## Calculated Poisson's ratio, band gap, Debye temperature and heat capacity at 300 K of crystals of three elements

Listed below are 17 crystals of three elements, each with its Poisson's ratio, band gap, Debye temperature and heat capacity at 300 K as calculated with PBEsol in VASP 6.6.1.

| crystal | structure | Poisson's ratio | band gap (eV) | elastic Debye temperature (K) | isobaric heat capacity at 300 K (J/(K·mol of atoms)) |
|---|---|---|---|---|---|
| K4Br3Cl | Pm-3m | 0.275 | 4.5 | 184.51 | 25.98 |
| Cu3SbTe4 | P-43m | 0.319 | 0.0 | 202.14 | 25.47 |
| InAuPd2 | P-3m1 | 0.397 | 0.0 | 207.82 | 25.46 |
| RbInTe2 | I4/mcm | 0.252 | 1.0 | 142.23 | 25.24 |
| SrPd2Si2 | I4/mmm | 0.300 | 0.0 | 340.83 | 24.13 |
| CaMgGe | half-Heusler | 0.218 | 0.7 | 360.02 | 23.86 |
| TiZnIr2 | P4/mmm | 0.337 | 0.0 | 344.87 | 23.83 |
| MgHgSe2 | R3m | 0.367 | 0.2 | 174.82 | 23.69 |
| In3BSb4 | P-43m | 0.300 | 0.0 | 216.22 | 23.46 |
| ZnAlRh2 | P4/mmm | 0.286 | 0.0 | 468.27 | 23.40 |
| Y4PS3 | Pm-3m | 0.255 | 0.0 | 422.17 | 23.39 |
| HfNiSi | Pnma | 0.249 | 0.0 | 449.79 | 22.78 |
| Al3Sb2P | P3m1 | 0.276 | 0.3 | 326.25 | 22.28 |
| TiGa3N4 | Pm-3m | 0.283 | 0.0 | 641.42 | 20.82 |
| ZnCdO2 | P-4m2 | 0.406 | 0.0 | 278.74 | 20.80 |
| Be2CdS3 | I-4m2 | 0.294 | 2.6 | 424.00 | 20.25 |
| Ti3TaC4 | Pm-3m | 0.214 | 0.0 | 787.58 | 17.73 |

- At the top of the range in heat capacity at 300 K stands K4Br3Cl with 25.98 J/(K·mol of atoms), while Ti3TaC4, with 17.73 J/(K·mol of atoms), sits at the bottom.
- Crystals with a higher Debye temperature mostly have a lower heat capacity at 300 K.
- An exception appears with ZnAlRh2 and ZnCdO2. Although ZnAlRh2 has the higher Debye temperature (468.27 K against 278.74 K), its heat capacity at 300 K of 23.40 J/(K·mol of atoms) is higher than the 20.80 J/(K·mol of atoms) of ZnCdO2.
- Splitting the table, the 3 crystals that contain titanium average 20.79 J/(K·mol of atoms) in heat capacity at 300 K, and the rest 23.59 J/(K·mol of atoms).

Band gaps from PBEsol usually come out smaller than measured values.